Calculated Debye temperature and formation energy for crystals of three elements

The table below lists the Debye temperature and formation energy of 11 crystals of three elements, all calculated with SevenNet-0 in SevenNet.

```
crystal    structure  elastic Debye temperature (K)  formation energy (eV/atom)
LaGdY10           Cm                          106.1                        0.00
Hg2SeS            Cm                          131.3                       −0.17
TiVCo2          Pmm2                          308.8                       −0.29
Al2In3P5        Imm2                          323.3                       −0.38
CoNiP2         P-3m1                          362.3                       −0.52
NaAgS           Pnma                          192.3                       −0.54
Zn5Te3Se2         Cm                          197.6                       −0.57
CaAgAs         P-62m                          230.9                       −0.78
ScInN2         P-4m2                          408.8                       −0.83
KVS2             R3m                          326.4                       −1.01
Mg5Cu2O7        C2/m                          541.3                       −2.07
```

There is a general tendency for the Debye temperature to be lower where the formation energy is higher. Compared with NaAgS, TiVCo2 has a higher formation energy (−0.29 eV/atom vs. −0.54 eV/atom) and still a higher Debye temperature (308.8 K vs. 192.3 K), contrary to the trend. Of all entries, Mg5Cu2O7 has the lowest formation energy at −2.07 eV/atom, whereas LaGdY10 reaches 0.00 eV/atom, the highest formation energy listed.